### Computed volume per atom and density for crystals of two elements

For 8 crystals of two elements, the table gives the volume per atom and density as calculated with PBE in VASP 6.6.1. Unlike the other columns, the mean atomic mass is fixed by the formula alone.

| crystal | structure | volume per atom (Å³) | density (g/cm³) | mean atomic mass (u) |
|---|---|---|---|---|
| SiO2 | R32 | 16.37 | 2.0 | 20.0 |
| Ba3H8 | Fm-3m | 21.87 | 2.9 | 38.2 |
| SbS5 | P6/mmm | 20.03 | 3.9 | 47.0 |
| VGe3 | P6/mmm | 21.55 | 5.2 | 67.2 |
| AuSi2 | I4_1/amd | 24.34 | 5.8 | 84.4 |
| BTe | CsCl type | 16.85 | 6.8 | 69.2 |
| SrMo3 | Cu3Au type | 19.68 | 7.9 | 93.9 |
| Bi2As | I4/mmm | 27.78 | 9.8 | 164.3 |

The density of Bi2As, 9.8 g/cm³, is the highest in the table, and that of SiO2, 2.0 g/cm³, is the lowest. Where the density is higher, the mean atomic mass is mostly higher too. The tendency does not hold for BTe and AuSi2: the density of BTe is higher (6.8 g/cm³ against 5.8 g/cm³), but its mean atomic mass, 69.2 u, is lower than that of AuSi2, 84.4 u. Although the atoms of AuSi2 are heavier, it is the less dense of the two, since its volume per atom of 24.34 Å³ exceeds the 16.85 Å³ of BTe. The extra room outweighs the extra mass.